## Phosphorus-doped crystals that contain sulfur: change in volume per atom and density of states near the Fermi level

I calculated the change in volume per atom and density of states near the Fermi level of 15 phosphorus-doped crystals that contain sulfur with PBE+D3(BJ) in the unnamed plane-wave code, and the table below lists the results.

| crystal | crystal structure | defect | change in volume (%) | DOS within 0.4 eV of the Fermi level (states/eV per atom) |
|---|---|---|---|---|
| PtSnSe3S | P3m1 | P-doped, cell of 24 atoms | −2.20 | 0.2 |
| VMoS4 | P-6m2 | P-doped, cell of 24 atoms | −1.15 | 0.4 |
| Ta2Mo2Te3S5 | Cm | P-doped, cell of 24 atoms | −0.96 | 0.5 |
| NbMoSeS3 | P3m1 | P-doped, cell of 24 atoms | −0.79 | 0.5 |
| TaS3 | P2_1/m | P-doped, cell of 48 atoms | −0.74 | 0.1 |
| Nb2WMoS8 | Pmm2 | P-doped, cell of 24 atoms | −0.67 | 0.5 |
| NbMoSe2S2 | P-6m2 | P-doped, cell of 24 atoms | −0.60 | 0.4 |
| TiReMo2S8 | Pmm2 | P-doped, cell of 24 atoms | −0.60 | 0.5 |
| Sn2TeSeS2 | P3m1 | P-doped, cell of 36 atoms | −0.51 | 0.3 |
| ReMoSe2S2 | Cm | P-doped, cell of 24 atoms | −0.45 | 0.3 |
| NbWMo2S8 | Cm | P-doped, cell of 24 atoms | −0.40 | 0.3 |
| HfNbSnS6 | P3m1 | P-doped, cell of 36 atoms | −0.33 | 0.2 |
| TaMoS4 | P-6m2 | P-doped, cell of 54 atoms | −0.23 | 0.4 |
| Nb2W2Se3S5 | P3m1 | P-doped, cell of 36 atoms | −0.07 | 0.4 |
| Ti4Se7S | Pm | P-doped, cell of 48 atoms | 0.50 | 0.4 |

Of all entries, P-doped Ti4Se7S comes out with the largest change in volume per atom (0.50 %), while P-doped PtSnSe3S has the smallest (−2.20 %). In this set the change in volume per atom does not follow the density of states near the Fermi level in any clear way.